Table of defect formation energy and maximum gap near the Fermi level for point defects in crystals that contain magnesium

I ran PBE calculations in VASP 6.6.1 for 13 point defects in crystals that contain magnesium, and the table collects their defect formation energy and maximum gap near the Fermi level.

| crystal | crystal structure | defect | defect formation energy (eV) | max. gap near the Fermi level (eV) |
|---|---|---|---|---|
| MgCd3HgTe5 | Imm2 | Te-on-Cd antisite (site 2 of 3), cell of 30 atoms | 2.06 | 0.6 |
| MgZn3Cd2O6 | C2 | Cd interstitial, cell of 37 atoms | 2.68 | 0.3 |
| Mg3Zn5O8 | Pm | Mg-on-Zn antisite (site 2 of 5), cell of 32 atoms | -2.46 | 1.7 |
| Mg2ZnO3 | P-3m1 | Mg-on-Zn antisite, cell of 24 atoms | -2.91 | 3.1 |
| MgZn4CdO6 | Cm | Zn vacancy (site 3 of 4), cell of 35 atoms | 5.38 | 1.0 |
| Mg5Zn2O7 | C2/m | Zn vacancy, cell of 27 atoms | 4.62 | 3.2 |
| MgTe | wurtzite | Te interstitial, cell of 37 atoms | 3.16 | 1.7 |
| MgZn3S4 | P3m1 | Cu interstitial, cell of 33 atoms | 2.78 | 2.0 |
| Mg2Zn3CdS6 | P3m1 | S vacancy (site 6 of 6), cell of 35 atoms | 3.49 | 1.7 |
| MgF2 | P4_2/mnm | F vacancy, +1.5% biaxial strain in the (001) plane, cell of 23 atoms | 1.47 | 4.7 |
| CaMgH4 | P2_1/m | Ca-on-Mg antisite, cell of 24 atoms | -0.92 | 2.5 |
| MgZn3O4 | Pm-3m | Mg-on-Zn antisite, cell of 32 atoms | -2.89 | 1.1 |
| MgCd2Te2S | I-4m2 | H interstitial, cell of 31 atoms | 1.42 | 1.1 |

Maximum gap near the Fermi level does not follow defect formation energy in any obvious way in these data. The 5 crystals that contain cadmium have a mean maximum gap near the Fermi level of 0.9 eV. The others average 2.5 eV. The defect energies assume neutral defects and atoms taken from or given to the pure elements.